The table below lists the ionisation energy and minimum direct gap of 8 sheets that contain tin, which we calculate with r2SCAN+D3(BJ) in VASP.

```
crystal               form  ionisation energy (eV)  minimum direct gap (eV)
Nb2Sn3S10         2 layers                    5.86                    0.334
ZrSnS4            2 layers                    6.91                    1.259
Pt2Sn3S10         2 layers                    6.56                    1.894
ZrTi2Sn2Se10  single layer                    5.87                    0.568
Hf2SnS6           2 layers                    6.89                    1.874
ZrHfSn2S8     single layer                    6.94                    1.879
HfSn2Se5S     single layer                    6.27                    1.307
SnPbI6        single layer                    6.45                    1.230
```

The ionisation energy is highest for ZrHfSn2S8, at 6.94 eV, and lowest for Nb2Sn3S10, at 5.86 eV. On the whole, the ionisation energy rises with the minimum direct gap, with some exceptions. The tendency does not hold for Pt2Sn3S10 and ZrSnS4. With 1.894 eV against 1.259 eV, Pt2Sn3S10 has the larger minimum direct gap, yet its ionisation energy is lower: 6.56 eV against 6.91 eV.